For 9 crystals of space group P4/mmm that contain aluminium, we calculated the lattice parameter a and minimum optical phonon frequency with LDA, using CP2K. The results are collected in the table. You do not need a calculation for the mean atomic mass: it is determined by the formula alone.

| crystal | a (Å) | mean atomic mass (u) | min. optical phonon at Γ (cm⁻¹) |
|---|---|---|---|
| AlSb | 3.408 | 74.4 | 97.6 |
| Al2SbAs | 3.865 | 62.7 | −44.9 |
| Al2TeS | 3.885 | 53.4 | −186.2 |
| TiAlCo2 | 2.893 | 48.2 | 199.2 |
| Al2CoNi | 2.788 | 42.9 | 193.4 |
| TiAl | 2.756 | 37.4 | 271.6 |
| YAlN2 | 3.214 | 36.0 | −309.4 |
| AlCuO2 | 3.563 | 30.6 | −353.1 |
| ScAlN2 | 3.010 | 25.0 | 201.7 |

The minimum optical phonon frequency ranges from −353.1 cm⁻¹ for AlCuO2 to 271.6 cm⁻¹ for TiAl. If you compare the minimum optical phonon frequency and the lattice parameter a column, you will see that a higher minimum optical phonon frequency mostly goes with a smaller lattice parameter a. Not every pair fits. Take Al2SbAs (minimum optical phonon frequency −44.9 cm⁻¹, lattice parameter a 3.865 Å) and YAlN2 (minimum optical phonon frequency −309.4 cm⁻¹, lattice parameter a 3.214 Å): Al2SbAs has the higher minimum optical phonon frequency, yet its lattice parameter a is larger.

By convention, the table gives imaginary phonon frequencies as negative values. If such a value occurs, the structure is not stable in this form.